## Crystals that contain germanium: Poisson's ratio and volume per atom

The table lists the Poisson's ratio and volume per atom of 17 crystals that contain germanium, calculated with PBE in CP2K. The mean atomic mass column follows directly from each formula.

| crystal | structure | mean atomic mass (u) | Poisson's ratio | volume per atom (Å³) |
|---|---|---|---|---|
| HfPtGe | half-Heusler | 148.7 | 0.3141 | 19.616 |
| SiGe3Pb2 | Cm | 110.1 | 0.2582 | 29.202 |
| SiGe2Pb | R3m | 95.1 | 0.2675 | 27.498 |
| Ge9Pb | Imm2 | 86.1 | 0.2225 | 25.785 |
| CdGeAs2 | I-42d | 83.7 | 0.2829 | 26.530 |
| SiGe7Sn2 | R3m | 77.4 | 0.2239 | 26.087 |
| GeSnSeS | P4/mmm | 75.6 | 0.2457 | 24.481 |
| Ge3Se2S | P-3m1 | 68.0 | 0.2024 | 21.792 |
| Zn2Ge2As3P | C2 | 66.5 | 0.2536 | 22.975 |
| Ge2SeS | P4/mmm | 64.1 | 0.1905 | 21.579 |
| Ge2SeS | R-3m | 64.1 | 0.1940 | 21.472 |
| Zn2Ge2AsP3 | C2 | 55.5 | 0.2367 | 21.438 |
| Si2Ge5C | P-42m | 53.9 | 0.2131 | 19.836 |
| Ca6Ge2SO | Fm-3m | 43.4 | 0.2105 | 25.415 |
| TiGeO3 | cubic perovskite | 33.7 | 0.2981 | 11.749 |
| Si4GeC | P3m1 | 32.8 | 0.2158 | 17.462 |
| TiGeO4 | F-43m | 30.7 | 0.3955 | 23.226 |

The highest Poisson's ratio in the table belongs to TiGeO4 (0.3955), the lowest to Ge2SeS (P4/mmm) (0.1905). In this table, Poisson's ratio and mean atomic mass show no clear relation. Averaged over the 3 crystals that contain oxygen, the Poisson's ratio is 0.3014. For the remaining crystals it is 0.2372.